# A table of crystals that contain platinum with their Poisson's ratio, formation energy and elastic constant C11

Let us work through a set of 10 crystals that contain platinum. Their Poisson's ratio, formation energy and elastic constant C11 were calculated with VASP at the LDA level and are listed below. The mean atomic mass is not a result of the calculations. It follows directly from the chemical formula.

| crystal | structure | Poisson's ratio | formation energy (eV/atom) | mean atomic mass (u) | C11 (GPa) |
|---|---|---|---|---|---|
| Ca2Pt3O8 | R-3m | 0.3560 | -1.748 | 61.03 | 256.2 |
| Ba2Pt3O8 | R-3m | 0.3877 | -1.595 | 75.99 | 212.2 |
| YPt2 | cubic Laves | 0.2987 | -1.129 | 159.69 | 288.2 |
| ZrPtGe | half-Heusler | 0.3255 | -1.046 | 119.64 | 232.6 |
| HfPtGe | half-Heusler | 0.3289 | -1.015 | 148.73 | 238.1 |
| Ni2PdPtSi2 | P3m1 | 0.3644 | -0.538 | 79.18 | 315.5 |
| Al5Ni2Cu2Pt | P3m1 | 0.2961 | -0.520 | 57.45 | 237.7 |
| Be5Pt | F-43m | 0.1378 | -0.488 | 40.02 | 429.5 |
| LiPt7 | Fm-3m | 0.3356 | -0.258 | 171.56 | 371.1 |
| FeNiPt2 | P4/mmm | 0.3170 | -0.140 | 126.17 | 377.2 |

Now compare formation energy with elastic constant C11. On the whole, the crystals with a higher formation energy are also the ones whose elastic constant C11 is higher. Compare ZrPtGe and Ca2Pt3O8. ZrPtGe has the higher formation energy, -1.046 eV/atom against -1.748 eV/atom. But its elastic constant C11, 232.6 GPa, is lower than the 256.2 GPa of Ca2Pt3O8.